The table lists the isotopically pure lattice thermal conductivity at 300 K and Grüneisen parameter of 13 crystals of four elements, as calculated with PET-OMAD-S in UPET 0.3.1.

| crystal | structure | lattice thermal conductivity at 300 K, single isotopes (W/(m K)) | Grüneisen parameter at 300 K |
|---|---|---|---|
| ScAlInN3 | P3m1 | 9.1 | 2.0 |
| Ba2ZrTiO6 | Fm-3m | 5.9 | 1.9 |
| Ba2HfTiO6 | Fm-3m | 6.6 | 1.8 |
| Ba2ZnWO6 | Fm-3m | 3.8 | 1.8 |
| Ba2TiSnO6 | Fm-3m | 6.5 | 1.8 |
| CaSnB2O6 | R-3 | 9.7 | 0.9 |
| BeCdTeSe | Pmm2 | 9.8 | 0.9 |
| ZnCdTeSe | Pmm2 | 5.5 | 0.7 |
| Al2InSbP2 | I-4m2 | 23.3 | 0.6 |
| AlGa2AsP2 | I-4m2 | 25.2 | 0.6 |
| AlGa2InAs4 | P-4m2 | 14.3 | 0.6 |
| Al2InSbAs2 | I-4m2 | 18.4 | 0.6 |
| AlGa2SbP2 | I-4m2 | 18.1 | 0.4 |

- The isotopically pure lattice thermal conductivity at 300 K ranges from 3.8 W/(m K) for Ba2ZnWO6 to 25.2 W/(m K) for AlGa2AsP2.
- As a rule, crystals whose Grüneisen parameter is larger have a lower isotopically pure lattice thermal conductivity at 300 K.
- One departure is seen for ScAlInN3, whose Grüneisen parameter of 2.0 is larger than the 0.7 of ZnCdTeSe, while its isotopically pure lattice thermal conductivity at 300 K of 9.1 W/(m K) is higher than the 5.5 W/(m K) of ZnCdTeSe.
- Likewise, AlGa2AsP2 is found to have a larger Grüneisen parameter than AlGa2SbP2, 0.6 as opposed to 0.4, while its isotopically pure lattice thermal conductivity at 300 K is nevertheless higher, with 25.2 W/(m K) for AlGa2AsP2 and 18.1 W/(m K) for AlGa2SbP2.